Calculations with GPAW at the MS2 level supply the effective hole mass, effective electron mass and volume per atom of the 6 crystals of two elements assembled in the table.

| crystal | hole mass (mₑ) | electron mass (mₑ) | volume per atom (Å³) |
|---|---|---|---|
| SiC (P6_3mc) | 0.61 | 0.5 | 10.39 |
| BeSe (zinc blende) | 0.39 | 0.3 | 17.05 |
| BSb (zinc blende) | 0.22 | 0.3 | 17.77 |
| SiGe (wurtzite) | 0.22 | 0.3 | 21.38 |
| AlAs (zinc blende) | 0.28 | 0.3 | 22.97 |
| TlBr (CsCl type) | 0.35 | 0.2 | 30.91 |

Of the crystals in the table, TlBr has the largest volume per atom, at 30.91 Å³, while SiC has the smallest, at 10.39 Å³. Taken together, the entries show the effective electron mass falling as the volume per atom grows in most cases, so that a larger volume per atom mostly goes with a smaller effective electron mass.